Here we look at 10 crystals of space group Pmn2_1. The table shows their minimum optical phonon frequency, shear modulus, lattice parameter a and density. We calculated these values with PET-OMat-S+D3(BJ), using UPET 0.3.1.

```
crystal	min. optical phonon at Γ (cm⁻¹)	shear modulus (GPa)	a (Å)	density (g/cm³)
WMoTe2Se2	21.07	30	3.3412	8.35
Sb2S2IBr	30.03	12	3.9957	5.18
Al2AsP	83.09	42	3.9315	3.09
TaIrS4	21.24	30	3.4609	7.44
CsRbPb2I6	17.59	7	4.7642	5.34
BiSbS2I2	27.18	11	4.0808	6.12
BiSbSe2I2	24.91	11	4.1414	6.57
MgMnTe2	29.18	10	4.5046	4.37
CsRbPb2Cl6	20.51	8	4.4338	4.37
WMoTeSe3	23.61	35	3.3327	8.46
```

Let us start with the shear modulus. Al2AsP has the highest shear modulus in the table, at 42 GPa. CsRbPb2I6 has the lowest, at 7 GPa. A pattern appears when we sort by lattice parameter a. As the lattice parameter a becomes larger, the shear modulus mostly becomes lower. Some crystals may break the pattern. Take Al2AsP and WMoTe2Se2 as a counterexample. Their lattice parameter a values are 3.9315 Å and 3.3412 Å. Their shear modulus values are 42 GPa and 30 GPa. So Al2AsP has the larger lattice parameter a, but its shear modulus is higher. Let us compare averages. The 4 crystals that contain iodine have a mean shear modulus of 10 GPa. The rest have a mean shear modulus of 26 GPa.